For 11 crystals with the zinc-blende structure, I computed the lattice parameters a with the unnamed plane-wave code at the PBE+D4 level, and the results are collected in the following table. The mean atomic mass in the table is not a result of the calculations but follows from the chemical formula.

| crystal | a (Å) | mean atomic mass (u) |
|---|---|---|
| BeTe | 5.592 | 68.3 |
| SrO | 5.579 | 51.8 |
| HgSe | 6.173 | 139.8 |
| NaCl | 6.165 | 29.2 |
| CdTe | 6.516 | 120.0 |
| MgSe | 5.926 | 51.6 |
| BP | 4.504 | 20.9 |
| CuI | 5.970 | 95.2 |
| HgTe | 6.543 | 164.1 |
| CaO | 5.212 | 28.0 |
| HgS | 5.916 | 116.3 |

The table shows a general trend of larger lattice parameters a in crystals with higher mean atomic masses. Compared with NaCl, BeTe has a higher mean atomic mass, 68.3 u against 29.2 u. Its lattice parameter a, however, is smaller: 5.592 Å for BeTe and 6.165 Å for NaCl. The lattice parameter a increases steadily along HgS 5.916 Å, HgSe 6.173 Å, HgTe 6.543 Å, where only one element changes, descending one group.